Calculated minimum direct gaps for crystals with the zinc-blende structure

Below are minimum direct gaps for 9 crystals with the zinc-blende structure. The values come from G0W0@PBE calculations run in ABINIT. Geometries were taken from PBE relaxations done before these calculations. The formula alone gives the mean atomic mass. It is not an output of the calculations.

```
crystal  mean atomic mass (u)  minimum direct gap (eV)
ZnS                        49                     3.11
MgTe                       76                     3.56
GeC                        42                     3.88
AlAs                       51                     2.47
YN                         51                     2.93
ZnSe                       72                     1.85
BAs                        43                     4.12
SiGe                       50                     1.90
ZnTe                       96                     1.74
```

The table shows a tendency: a larger minimum direct gap goes mostly with a lower mean atomic mass. MgTe and SiGe go against this. MgTe has the larger minimum direct gap (3.56 eV against 1.90 eV), yet its mean atomic mass is higher: 76 u against 50 u. Down the group the minimum direct gap drops without a break: ZnS 3.11 eV, ZnSe 1.85 eV, ZnTe 1.74 eV. Mean minimum direct gap: 2.23 eV for the 3 crystals that contain zinc, 3.14 eV for the others.